For 8 crystals that contain potassium, the table gives density and band gap as calculated with vdW-DF-cx in SIESTA.

| crystal | structure | density (g/cm³) | band gap (eV) |
|---|---|---|---|
| K2IrF6 | P-3m1 | 4.77 | 0.00 |
| KTaS3 | R3c | 4.67 | 0.57 |
| K3TaO8 | I-42m | 3.88 | 2.99 |
| KCdHCO3 | P-6m2 | 3.81 | 1.40 |
| K2NaRhF6 | Fm-3m | 3.57 | 1.95 |
| K3LaI6 | Fm-3m | 3.25 | 3.35 |
| K3LaBr6 | Fm-3m | 2.88 | 3.93 |
| K3LaCl6 | Fm-3m | 2.12 | 4.65 |

The highest density in the table belongs to K2IrF6, 4.77 g/cm³, the lowest to K3LaCl6, 2.12 g/cm³. As a rule, where the density is higher, the band gap is smaller. K3TaO8 and KCdHCO3 run against this: K3TaO8 has the higher density (3.88 g/cm³ against 3.81 g/cm³), yet its band gap is larger (2.99 eV against 1.40 eV). The series K3LaCl6 2.12 g/cm³, K3LaBr6 2.88 g/cm³, K3LaI6 3.25 g/cm³ replaces one element by the next in its group, and each step raises the density.